### Crystals that contain mercury: effective hole mass and minimum direct gap

For 7 crystals that contain mercury, the effective hole mass and minimum direct gap were calculated in VASP with r2SCAN. The results are tabulated here. Structures: relaxed with PBEsol before these calculations.

| crystal | structure | hole mass (mₑ) | minimum direct gap (eV) |
|---|---|---|---|
| Cd2HgTe2Se | P3m1 | 0.101 | 0.322 |
| Cd2HgSeS2 | P3m1 | 0.168 | 0.433 |
| ZnHgS2 | P3m1 | 0.304 | 0.875 |
| Zn2HgTe3 | I-4m2 | 0.161 | 0.928 |
| Ga2HgSe2 | C2/m | 0.298 | 1.558 |
| Mg2HgSe2S | I-4m2 | 0.439 | 1.558 |
| LiHgPO4 | Pnma | 1.785 | 2.087 |

Range of the effective hole mass: from 0.101 mₑ for Cd2HgTe2Se to 1.785 mₑ for LiHgPO4. In most cases, the minimum direct gap is larger where the effective hole mass is larger. Compare Cd2HgSeS2 and Zn2HgTe3: effective hole mass 0.168 mₑ against 0.161 mₑ, minimum direct gap 0.433 eV against 0.928 eV. Despite the larger effective hole mass, Cd2HgSeS2 has the smaller minimum direct gap. The mean effective hole mass is 0.252 mₑ among the 4 crystals that contain selenium and 0.750 mₑ among the others. These calculations do not show whether all of these crystals can be made. Some exist only on paper.